For 15 crystals of space group P3m1, we calculated the longitudinal speed of sound and mean nearest-neighbour distance with MACE-MPA-0 in MACE 0.3.16, and the results are listed in the table.

| crystal | longitudinal speed of sound (km/s) | mean nearest-neighbour distance (Å) |
|---|---|---|
| ScZrAl | 5.874 | 2.8728 |
| CuAg2Sn | 3.155 | 2.7712 |
| In3NiAg | 3.548 | 2.7458 |
| Ge3Sn2Pb3 | 2.394 | 2.7307 |
| CuPdSn2 | 3.647 | 2.6779 |
| In3SbAsP | 3.799 | 2.6728 |
| Cu2PtRh | 4.537 | 2.6219 |
| AlInP2 | 5.915 | 2.4303 |
| TiNb3SiC3 | 7.660 | 2.2547 |
| TiTa2VC2 | 5.517 | 2.1335 |
| TiWC | 6.136 | 2.1071 |
| TiVCN | 9.143 | 2.0760 |
| Zn3HgO4 | 4.424 | 2.0291 |
| Al2InN3 | 7.837 | 1.9295 |
| AlBPN | 8.746 | 1.7824 |

A larger mean nearest-neighbour distance usually goes with a lower longitudinal speed of sound in this table. This is a tendency, and it has exceptions. The tendency does not hold everywhere. Take ScZrAl and CuPdSn2: ScZrAl has the larger mean nearest-neighbour distance, 2.8728 Å against 2.6779 Å, but its longitudinal speed of sound of 5.874 km/s is higher than the 3.647 km/s of CuPdSn2.

Here is a further case. Compare AlInP2, whose mean nearest-neighbour distance is 2.4303 Å, with Zn3HgO4, whose mean nearest-neighbour distance is 2.0291 Å. Although AlInP2 has the larger mean nearest-neighbour distance, its longitudinal speed of sound of 5.915 km/s is higher than the 4.424 km/s found for Zn3HgO4. TiWC and TiVCN have nearly the same mean nearest-neighbour distance, 2.1071 Å and 2.0760 Å, but clearly different longitudinal speeds of sound: 6.136 km/s and 9.143 km/s. Calculations of this kind do not show whether all of these crystals can be made. Some of them exist only on paper.